The table covers 15 crystals of space group P4mm that contain oxygen. Its columns give the formation energy, effective electron mass, volume per atom and band gap, as calculated with PBEsol in VASP 6.6.1.

```
crystal     formation energy (eV/atom)  electron mass (mₑ)  volume per atom (Å³)  band gap (eV)
ZrHfPb2O6                        -2.61                 0.3                  14.2           2.15
CaTi3Pb2O9                       -2.68                 0.7                  12.2           1.78
SrTiPb2O6                        -2.09                 0.3                  14.0           0.70
Ca2HfSnO6                        -2.82                 0.4                  13.4           3.28
Ba3HfTi2O9                       -3.30                 0.6                  13.2           1.74
TaNb2SbO10                       -2.28                 0.4                  18.7           1.05
NaZr2BiO6                        -2.64                 0.9                  14.2           2.77
SrZrO3                           -3.37                 0.6                  14.2           3.33
Cs3TaNb2O9                       -2.59                 0.5                  17.7           1.54
BaHfCl2O2                        -2.70                 0.8                  18.7           2.00
CaSn2PbO6                        -1.85                 0.3                  13.5           1.32
NaHf2BiO6                        -2.73                 1.0                  13.8           2.79
Th2PIO2                          -2.61                 0.3                  21.0           0.34
SrHfO3                           -3.47                 0.6                  13.8           3.69
ZrHfGe2O6                        -2.38                 0.6                  13.6           1.39
```

The smallest band gap is found for Th2PIO2, with 0.34 eV. The largest is found for SrHfO3, with 3.69 eV. Crystals with a higher formation energy mostly have a smaller band gap.

Compare NaZr2BiO6 and Ba3HfTi2O9. The formation energy is -2.64 eV/atom for NaZr2BiO6 and -3.30 eV/atom for Ba3HfTi2O9. The band gap is 2.77 eV for NaZr2BiO6 and 1.74 eV for Ba3HfTi2O9. So NaZr2BiO6 has the higher formation energy but the larger band gap. With a formation energy of -2.64 eV/atom, NaZr2BiO6 is close to Th2PIO2 at -2.61 eV/atom. Yet the band gap of NaZr2BiO6 is 2.77 eV, against 0.34 eV for Th2PIO2.